# Overview of mean nearest-neighbour distance, density of states near the Fermi level and density for crystals of space group P4/mmm

Below are 17 crystals of space group P4/mmm with their mean nearest-neighbour distance, density of states near the Fermi level and density, as calculated in Quantum ESPRESSO 7.5 with PBEsol. Keep in mind that the mean atomic mass is worked out from the formula alone.

```
crystal    mean nearest-neighbour distance (Å)  DOS within 0.2 eV of the Fermi level (states/eV per atom)  density (g/cm³)  mean atomic mass (u)
Ag2Au3                                   2.807                                                      0.270             15.8                 161.3
TaW2Mo                                   2.748                                                      0.378             16.8                 161.1
La6AlSn                                  3.459                                                      1.366              6.8                 122.4
GaPd5As                                  2.558                                                      0.125             10.6                  96.7
NbPb2BiO6                                2.225                                                      0.211              9.0                  81.2
BaTa2PbO6                                2.196                                                      0.339             10.0                  80.2
Fe3Co2Pt                                 2.456                                                      0.689             11.3                  80.1
Sc2V2CuPt                                2.709                                                      0.928              7.8                  75.1
HfMoC2                                   2.215                                                      0.398             11.2                  74.6
CaYSbS                                   2.951                                                      0.052              4.5                  70.7
HfVCN                                    2.141                                                      0.603             10.1                  63.9
Ba2TaFeO6                                2.136                                                      0.234              7.6                  60.7
CoPdSi2                                  2.453                                                      0.630              7.6                  55.4
Al2TeS                                   2.758                                                      0.352              4.2                  53.4
Mg2ZnHgO4                                2.230                                                      0.102              7.0                  47.3
SrMnCO2                                  2.060                                                      0.362              5.5                  37.3
Ca2NiCuO6                                2.009                                                      0.871              4.8                  29.8
```

The highest density in the table belongs to TaW2Mo (16.8 g/cm³), the lowest density to Al2TeS (4.2 g/cm³). There is a rough trend that the mean atomic mass is higher where the density is higher. The trend breaks for HfVCN and La6AlSn. HfVCN has a density of 10.1 g/cm³ and La6AlSn one of 6.8 g/cm³, yet the mean atomic mass is 63.9 u for HfVCN and 122.4 u for La6AlSn, so lower for HfVCN. Why is La6AlSn less dense than HfVCN when its atoms are heavier? They take up more room, at 29.68 Å³ per atom against 10.45 Å³, and that more than offsets the extra mass. We see this again for HfMoC2 compared with NbPb2BiO6: the density is 11.2 g/cm³ for HfMoC2 and 9.0 g/cm³ for NbPb2BiO6, so HfMoC2 has the higher density, but the mean atomic mass of HfMoC2 is lower at 74.6 u versus 81.2 u. With a volume per atom of 15.01 Å³ against 11.07 Å³ for HfMoC2, the atoms of NbPb2BiO6 are spread out enough to make it the less dense of the two, despite their higher mass. Looking at the 3 crystals that contain tantalum, their density averages 11.5 g/cm³. The other crystals average 8.3 g/cm³.